The densities of states near the Fermi level of 12 crystals with the Heusler structure that contain iron were calculated with WC, using FLEUR, and are collected in the table. Geometries were taken from a prior relaxation with PBEsol. Unlike the other quantities, the mean atomic mass is obtained from the formula rather than from the calculations.

```
crystal  mean atomic mass (u)  DOS within 0.2 eV of the Fermi level (states/eV per atom)
VAlFe2                   47.4                                                       0.10
FeRu2Si                  71.5                                                       0.72
Fe2ReSi                  81.5                                                       0.74
AlFe2Si                  41.7                                                       0.76
AlFe2W                   80.6                                                       0.80
AlFe2Mo                  58.7                                                       0.92
VFe2Si                   47.7                                                       0.93
VFeRu2                   77.2                                                       0.98
MnFe2Si                  48.7                                                       1.00
VFe2Sn                   70.3                                                       1.05
CrFe2Si                  47.9                                                       1.40
CrAlFe2                  47.7                                                       1.92
```

- Among the entries, the highest density of states near the Fermi level belongs to CrAlFe2, at 1.92 states/eV per atom, and the lowest to VAlFe2, at 0.10 states/eV per atom.
- The density of states near the Fermi level shows no systematic dependence on the mean atomic mass among these crystals.
- VAlFe2 and CrFe2Si have nearly the same mean atomic mass (47.4 u and 47.9 u), but their density of states near the Fermi level differs clearly: 0.10 states/eV per atom against 1.40 states/eV per atom.